Computed static permittivity, electronic permittivity and birefringence of crystals of space group P4mm

For 9 crystals of space group P4mm, I calculated the static permittivity, electronic permittivity and birefringence with LDA, using VASP. The values are collected below.

| crystal | static relative permittivity | electronic relative permittivity | birefringence, extraordinary less ordinary index |
|---|---|---|---|
| CsKHI | 7.29 | 2.9 | -0.0381 |
| BaCaCl2F2 | 10.80 | 3.2 | -0.0195 |
| MgHfO3 | 33.70 | 3.9 | -0.0101 |
| MgTiO3 | 17.12 | 4.4 | -0.0576 |
| Sr2HfTiO6 | 62.38 | 5.0 | -0.0649 |
| Ba2HfTiO6 | 42.67 | 5.3 | -0.0680 |
| CaTiO3 | 52.02 | 5.7 | -0.1202 |
| NaTi2BiO6 | 93.17 | 6.1 | -0.0884 |
| SrTiO3 | 748.62 | 6.4 | -0.0012 |

The electronic permittivity and the static permittivity broadly rise together. Crystals with a higher electronic permittivity mostly also have a higher static permittivity. An exception is MgTiO3: its electronic permittivity (4.4) is higher than that of MgHfO3 (3.9), yet its static permittivity (17.12) is lower than that of MgHfO3 (33.70). The highest electronic permittivity in the table belongs to SrTiO3 (6.4), and the lowest to CsKHI (2.9).